We calculated the band gaps of 9 crystals that contain oxygen with PBE+D3. The runs were done in VASP. The table shows the results. Relaxation of the structures was done earlier, with PBE. The mean atomic mass is not a calculated result. It follows from the formula.

```
crystal,structure,band gap (eV),mean atomic mass (u)
CdO,zinc blende,0.000,64
HgPbO2,Pmma,0.000,110
ZnO,wurtzite,0.728,41
MgZn5O6,P-4m2,0.939,37
ZnSnO3,Pnma,1.070,46
Zn2GeSnO6,R3,1.199,42
ZnSnO3,R-3,1.309,46
MgSeO4,Cmcm,2.903,28
SiGeO4,C2,4.310,27
```

Crystals with a higher mean atomic mass mostly have a smaller band gap. The tendency does not hold for ZnSnO3 (R-3) and MgZn5O6. The mean atomic mass of ZnSnO3 (R-3) is higher (46 u, against 37 u for MgZn5O6). Its band gap is larger (1.309 eV, against 0.939 eV). The trend likewise fails for ZnSnO3 (Pnma) and ZnO. With 46 u, ZnSnO3 (Pnma) has a higher mean atomic mass than ZnO at 41 u. But ZnSnO3 (Pnma) has a larger band gap: 1.070 eV against 0.728 eV.